**Computed density of states near the Fermi level and Fermi velocity of crystals that contain gold**

The table lists the density of states near the Fermi level and Fermi velocity of 8 crystals that contain gold, which we calculate with WC in Quantum ESPRESSO. The structures come from a prior relaxation with PBEsol. The mean atomic mass does not come from the calculations but follows from the formula.

| crystal | structure | DOS within 0.2 eV of the Fermi level (states/eV per atom) | mean Fermi velocity (×10⁵ m/s) | mean atomic mass (u) |
|---|---|---|---|---|
| AuPt3 | Cu3Au type | 1.0 | 4.069 | 196 |
| InAgAu2 | Pmm2 | 0.3 | 11.545 | 154 |
| CuAu2 | P-3m1 | 0.3 | 11.435 | 152 |
| ScAu2 | I4/mmm | 0.4 | 5.757 | 146 |
| In2AgAu | P3m1 | 0.4 | 8.053 | 134 |
| NiAuPdSn | P3m1 | 0.5 | 4.801 | 120 |
| LiAuSe | P4/mmm | 0.3 | 6.470 | 94 |
| Fe3Au | Cu3Au type | 0.9 | 3.663 | 91 |

Where the Fermi velocity is higher, the density of states near the Fermi level is usually lower. One exception involves AuPt3 and Fe3Au. The Fermi velocity of AuPt3 is higher (4.069 ×10⁵ m/s against 3.663 ×10⁵ m/s), but its density of states near the Fermi level is higher (1.0 states/eV per atom against 0.9 states/eV per atom). The table places InAgAu2 at the top in Fermi velocity, with 11.545 ×10⁵ m/s, and Fe3Au at the bottom, with 3.663 ×10⁵ m/s.